For this exercise we take 16 films that contain nitrogen and tabulate their mean nearest-neighbour distance and surface energy, values that were calculated with PET-OMat-S using UPET.

| crystal | crystal structure | film | mean nearest-neighbour distance (Å) | surface energy (J/m²) |
|---|---|---|---|---|
| Ba3SbN(11-20) | P6_3/mmc | 15.2 Å | 2.8793 | 0.3 |
| MgSc2N(11-20) | P6_3/mmc | 8.0 Å | 2.3475 | 1.1 |
| Sc3InN4(110) | P4/mmm | 6.8 Å | 2.2168 | 1.0 |
| HfNbCN(110) | P4/mmm | 4.5 Å | 2.1587 | 1.3 |
| YSc2N3(10-10) | P-3m1 | 11.3 Å | 2.1507 | 2.6 |
| TaN(11-20) | WC type | 7.3 Å | 2.1430 | 2.6 |
| InN(110) | zinc blende | 5.4 Å | 2.1154 | 1.3 |
| TaMoN2(10-10) | P-3m1 | 5.0 Å | 2.1152 | 1.7 |
| ZrHf3N4(100) | Imm2 | 4.7 Å | 2.0856 | 2.0 |
| LaFe2AsN(100) | Cmcm | 3.8 Å | 2.0167 | 1.3 |
| Ta2NbN3(10-10) | P-62m | 4.5 Å | 2.0002 | 2.8 |
| TiMoN(110) | Imma | 7.4 Å | 1.9955 | 2.5 |
| Al2PN(11-20) | R3m | 3.4 Å | 1.9365 | 0.4 |
| Al3Ga2InN6(010) | Cm | 4.8 Å | 1.8630 | 1.9 |
| AlBSbN(11-20) | R3m | 10.2 Å | 1.8047 | 0.3 |
| LiSi2N3(110) | Cmc2_1 | 4.6 Å | 1.7320 | 1.6 |

Of all the crystals in the table, Ba3SbN(11-20) has the largest mean nearest-neighbour distance, 2.8793 Å, and LiSi2N3(110) the smallest, 1.7320 Å. No clear connection between the surface energy and the mean nearest-neighbour distance can be read from these values.